# Results for volume per atom, maximum zone-centre phonon frequency without LO shift, minimum optical phonon frequency and density of crystals that contain gallium

In the table that follows, 8 crystals that contain gallium are listed together with their volume per atom, maximum zone-centre phonon frequency without LO shift, minimum optical phonon frequency and density, as calculated with r2SCAN in the unnamed code.

| crystal | structure | volume per atom (Å³) | max. phonon at Γ, no LO shift (cm⁻¹) | min. optical phonon at Γ (cm⁻¹) | density (g/cm³) |
|---|---|---|---|---|---|
| Na2AlGaS4 | I-4 | 22.6 | 450.6 | 95.5 | 2.49 |
| AlGaCu2S4 | I-42m | 18.4 | 446.8 | 91.8 | 3.96 |
| AlGa2In2N5 | I-4m2 | 12.7 | 721.0 | 91.2 | 6.09 |
| NaGaSnS4 | I-4 | 26.1 | 369.3 | 85.3 | 3.09 |
| GaInAsN | Pmc2_1 | 18.7 | 579.4 | 68.2 | 6.08 |
| GaIn3Te4 | Cmmm | 29.1 | 127.5 | 37.9 | 6.58 |
| Lu5Y2GaN8 | P4/mmm | 13.3 | 590.5 | -222.1 | 9.64 |
| ThGa2C | R-3m | 19.3 | 974.1 | -254.5 | 8.27 |

Of all entries, the volume per atom of GaIn3Te4 is the largest, with 29.1 Å³. The volume per atom of AlGa2In2N5 is the smallest, with 12.7 Å³. As a rule, though not without exceptions, the crystals with the larger volumes per atom are those with the lower maximum zone-centre phonon frequencies without LO shift. Comparison of ThGa2C with AlGaCu2S4 shows a departure from this pattern. The volume per atom of ThGa2C is larger (19.3 Å³ compared with 18.4 Å³), whereas its maximum zone-centre phonon frequency without LO shift is higher (974.1 cm⁻¹ compared with 446.8 cm⁻¹).

By the convention adopted for the table, imaginary phonon frequencies are reported as negative numbers. A structure for which such a frequency is found is not stable in the form in which it was computed. Whether each of these crystals can actually be made is not established by such calculations. Some are known only as computed structures.